# Surface energy and mean nearest-neighbour distance of films with (11-20) faces

The table lists surface energy and mean nearest-neighbour distance for 15 films with (11-20) faces. We compute every value with MACE-MPA-0, running MACE.

```
crystal           crystal structure   film  surface energy (J/m²)  mean nearest-neighbour distance (Å)
Al2O3(11-20)                    R3m  9.0 Å                    1.4                                 1.81
LiTaO3(11-20)                   R3c  5.1 Å                    0.9                                 1.88
InAlN2(11-20)                   R3m  8.3 Å                    1.3                                 1.92
NbN(11-20)                  WC type  7.4 Å                    2.4                                 2.15
CoNiSi4(11-20)                 R-3m  7.5 Å                    1.4                                 2.31
ZnCdHgS3(11-20)                P3m1  4.0 Å                    0.2                                 2.40
Fe2Si(11-20)                  P-3m1  3.9 Å                    2.1                                 2.42
AlCuAg(11-20)                  P3m1  5.6 Å                    0.9                                 2.52
Al2BiAs(11-20)                 P3m1  6.4 Å                    0.3                                 2.54
NiBi(11-20)               NiAs type  6.2 Å                    0.8                                 2.63
CuBi(11-20)               NiAs type  8.8 Å                    0.5                                 2.67
In2SbAs(11-20)                 P3m1  6.8 Å                    0.4                                 2.69
Al3In2Sb5(11-20)                R3m  4.5 Å                    0.4                                 2.69
TiMnSb2(11-20)                P-3m1  4.0 Å                    0.7                                 2.77
CsIBr2(11-20)                  R-3m  6.4 Å                    0.1                                 3.00
```

If we scan the mean nearest-neighbour distance column, CsIBr2(11-20) comes out on top and Al2O3(11-20) ends up at the bottom. Mean nearest-neighbour distance and surface energy tend to pull in opposite directions here: a larger mean nearest-neighbour distance usually comes with a lower surface energy.

Not every pair follows it. TiMnSb2(11-20) has a mean nearest-neighbour distance of 2.77 Å and ZnCdHgS3(11-20) one of 2.40 Å, but the surface energy of TiMnSb2(11-20) is 0.7 J/m², which is higher than the 0.2 J/m² of ZnCdHgS3(11-20). ZnCdHgS3(11-20) and Fe2Si(11-20) have almost the same mean nearest-neighbour distance, 2.40 Å and 2.42 Å, but their surface energy differs clearly: 0.2 J/m² against 2.1 J/m².